# Films that contain platinum compared by surface energy and mean nearest-neighbour distance

We calculated the surface energy and mean nearest-neighbour distance of 6 films that contain platinum with MACE-MPA-0. The calculations used MACE. The table gives the results.

```
crystal	crystal structure	film	surface energy (J/m²)	mean nearest-neighbour distance (Å)
Zr2NiPt(010)	P2_1/m	8.4 Å	1.7	2.624
AlPt(110)	CsCl type	13.0 Å	0.8	2.618
CoPtO2(11-20)	R-3m	7.1 Å	1.0	1.945
PtRu3(100)	Imm2	4.1 Å	2.7	2.461
NiPtSi(110)	half-Heusler	9.7 Å	1.5	2.363
NiPt(11-20)	WC type	8.2 Å	1.9	2.509
```

Zr2NiPt(010) has the largest mean nearest-neighbour distance, 2.624 Å. CoPtO2(11-20) has the smallest mean nearest-neighbour distance, 1.945 Å. We find no clear link between surface energy and mean nearest-neighbour distance in these crystals.